Computed maximum atomic spin moments of crystals that contain europium

Gathered in the table are 10 crystals that contain europium, together with their maximum atomic spin moments as calculated with FLEUR MaX-R8.1 using LDA (VWN). All crystals were first relaxed at the PBEsol level, and these structures were then used throughout. The mean atomic mass given in the table is not a calculated result but follows directly from the chemical formula.

```
crystal              max. spin moment of an atom (μB)  mean atomic mass (u)
EuAg3Hg2 (Cmmm)                                  6.78                146.12
EuInCdSb2 (P3m1)                                 6.78                124.54
EuAg3Au2 (Cmmm)                                  6.77                144.92
Li2EuAg3 (Cmmm)                                  6.76                 81.58
EuCd2Ag3 (Cmmm)                                  6.76                116.73
EuCd2As2 (P-3m1)                                 6.75                105.32
Eu2ZnCd (P4/mmm)                                 6.75                120.43
EuAl2 (cubic Laves)                              6.70                 68.64
EuPtGe3 (I4mm)                                   6.69                112.99
EuCdCuPd (F-43m)                                 6.59                108.58
```

The data suggest that the maximum atomic spin moment is generally larger in crystals whose mean atomic mass is higher. One pair that goes against it is EuPtGe3 and Li2EuAg3. Although EuPtGe3 has the higher mean atomic mass, 112.99 u compared with 81.58 u, its maximum atomic spin moment of 6.69 μB is smaller than the 6.76 μB of Li2EuAg3. For the 4 crystals that contain silver, the mean maximum atomic spin moment comes to 6.77 μB, and for the remaining crystals to 6.71 μB.